Maximum atomic spin moment and gap between filled and empty levels in a set of point defects in crystals that contain scandium

This section reports calculated values of the maximum atomic spin moment and gap between filled and empty levels for 8 point defects in crystals that contain scandium. All calculations were carried out in VASP 6.6.1 at the TPSS level. The underlying structures are those obtained from an earlier relaxation with r2SCAN.

```
crystal    crystal structure                                      defect  max. spin moment of an atom (μB)  gap between filled and empty levels (eV)
ScVO4                 I4_1/a                                      25% Pb                             0.175                                     0.000
Sc4AlN5                 C2/m  Sc vacancy (site 1 of 2), cell of 29 atoms                             0.187                                     0.000
Sc3InO6                   Cm                                    16.7% Zn                             0.198                                     0.000
Sc2GaInO6                 R3                  Pb-doped, cell of 40 atoms                             0.221                                     0.160
ScAlN2                    Cm                  Mg-doped, cell of 24 atoms                             0.311                                     0.061
YSc2In3N6                 Cm  Sc vacancy (site 1 of 2), cell of 23 atoms                             0.336                                     0.000
ScAl2N3                   Cm            F interstitial, cell of 37 atoms                             0.399                                     0.521
ScAl2InN4               P3m1                In vacancy, cell of 31 atoms                             0.476                                     0.179
```

The data suggest that gap between filled and empty levels and maximum atomic spin moment are linked, in the sense that a larger maximum atomic spin moment is mostly found together with a larger gap between filled and empty levels. The trend does not hold for all pairs. The gap between filled and empty levels of Pb-doped Sc2GaInO6 is larger than that of the Sc vacancy in YSc2In3N6 (0.160 eV against 0.000 eV), but its maximum atomic spin moment is smaller (0.221 μB against 0.336 μB).